## Calculated defect formation energy, maximum shift of a host atom and outward shift of the neighbours of point defects in crystals that contain molybdenum

Below are the defect formation energy, maximum shift of a host atom and outward shift of the neighbours of 17 point defects in crystals that contain molybdenum. The values come from SevenNet-0 calculations done in SevenNet 0.13.0, not from measurement.

| crystal | crystal structure | defect | defect formation energy (eV) | max. shift of a host atom (Å) | mean outward shift of neighbours (Å) |
|---|---|---|---|---|---|
| TaMoN2 | P-3m1 | Ta vacancy, cell of 35 atoms | 0.9 | 0.12 | 0.037 |
| Nb3MoN4 | Pmm2 | Nb vacancy (site 3 of 3), cell of 31 atoms | 2.0 | 0.08 | 0.072 |
| Al10WMo | P312 | Mo-on-Al antisite (site 2 of 5), cell of 48 atoms | -0.6 | 0.07 | -0.007 |
| TiMoN | P3m1 | Ti vacancy, cell of 26 atoms | 4.1 | 0.09 | 0.089 |
| TiCo6Mo | P-6m2 | Co vacancy (site 1 of 2), cell of 23 atoms | 1.5 | 0.11 | -0.021 |
| PtIrMo6 | Pm-3 | Mo-on-Ir antisite, cell of 32 atoms | 0.4 | 0.02 | 0.012 |
| Nb3Mo5N8 | Pmm2 | N vacancy (site 1 of 4), cell of 31 atoms | 1.6 | 0.10 | -0.038 |
| W5Mo2C7 | Cm | W vacancy (site 4 of 5), cell of 41 atoms | 2.5 | 0.14 | 0.049 |
| NbMoN2 | Pmm2 | N vacancy (next to 2 Mo and 4 Nb), cell of 31 atoms | 2.0 | 0.05 | 0.009 |
| NbMo2 | CdI2 type | Mo-on-Nb antisite, cell of 27 atoms | -0.1 | 0.05 | -0.039 |
| TaWMo4P6 | Pmm2 | P vacancy (site 2 of 4), cell of 23 atoms | 2.3 | 0.06 | -0.039 |
| MoS2 | – | Mo vacancy, sheet, cell of 35 atoms | 2.4 | 0.06 | 0.007 |
| CrMoC2 | P6_3/mmc | C vacancy, cell of 31 atoms | -0.3 | 0.24 | 0.083 |
| WMo | Cmmm | W vacancy, cell of 31 atoms | 2.7 | 0.06 | -0.054 |
| MoTe2 | – | Mo vacancy, sheet, cell of 35 atoms | 0.4 | 0.19 | -0.034 |
| NbMo3As4 | Pm | Mo vacancy (site 3 of 3), −1% biaxial strain in the (001) plane, cell of 31 atoms | 0.5 | 0.17 | -0.030 |
| Co4WMo | F-43m | Mo-on-Co antisite, cell of 24 atoms | 0.0 | 0.17 | 0.054 |

For these crystals, knowing the defect formation energy tells you little about the maximum shift of a host atom. Averaged over the 5 crystals that contain nitrogen, the defect formation energy is 2.1 eV. For the rest it is 1.0 eV.